**Single layers that contain sulfur compared by electron affinity and mean nearest-neighbour distance**

Using VASP 6.6.1 at the PBE+D3(BJ) level, we computed the electron affinity and mean nearest-neighbour distance of 7 single layers that contain sulfur. The table collects these results.

| crystal | electron affinity (eV) | mean nearest-neighbour distance (Å) |
|---|---|---|
| GeSeS | 5.618 | 2.4792 |
| Sn3Se2S4 | 5.169 | 2.6143 |
| Hf2Se3S | 5.083 | 2.6166 |
| Bi4Te3S3 | 4.956 | 2.8540 |
| Hf3Te2SeS3 | 4.726 | 2.6284 |
| GaIn2Se2S | 4.457 | 2.5320 |
| GeS | 3.256 | 2.4130 |

The electron affinity does not follow the mean nearest-neighbour distance in any recognisable way in this set. The mean nearest-neighbour distance is largest for Bi4Te3S3, at 2.8540 Å, and smallest for GeS, at 2.4130 Å.